### Crystals of space group R3 and their calculated mean nearest-neighbour distance, birefringence and refractive index

Listed here are 8 crystals of space group R3 together with their mean nearest-neighbour distance, birefringence and refractive index, which were computed with PBEsol using VASP.

| crystal | mean nearest-neighbour distance (Å) | birefringence, extraordinary less ordinary index | long-wavelength refractive index |
|---|---|---|---|
| YAl3O6 | 1.9062 | −0.0412 | 1.938 |
| Lu2ScAlO6 | 2.0023 | −0.0724 | 2.085 |
| YGa3O6 | 1.9663 | −0.0527 | 2.115 |
| ScGa3O6 | 1.9455 | −0.0493 | 2.129 |
| YSc3O6 | 2.0955 | −0.1195 | 2.141 |
| Si3Ge3N8 | 1.7651 | 0.0110 | 2.275 |
| KLiNb2O6 | 1.9823 | −0.1039 | 2.299 |
| Hf2ZnGeO6 | 2.0563 | −0.0617 | 2.385 |

Of all the crystals in the table, YSc3O6 shows the largest mean nearest-neighbour distance (2.0955 Å) and Si3Ge3N8 the smallest (1.7651 Å). There is a general tendency for the birefringence to be lower in crystals whose mean nearest-neighbour distance is larger. The tendency does not hold for every pair. Hf2ZnGeO6 has the larger mean nearest-neighbour distance (2.0563 Å against 1.9823 Å for KLiNb2O6), yet its birefringence of -0.0617 is higher than that of KLiNb2O6, at -0.1039.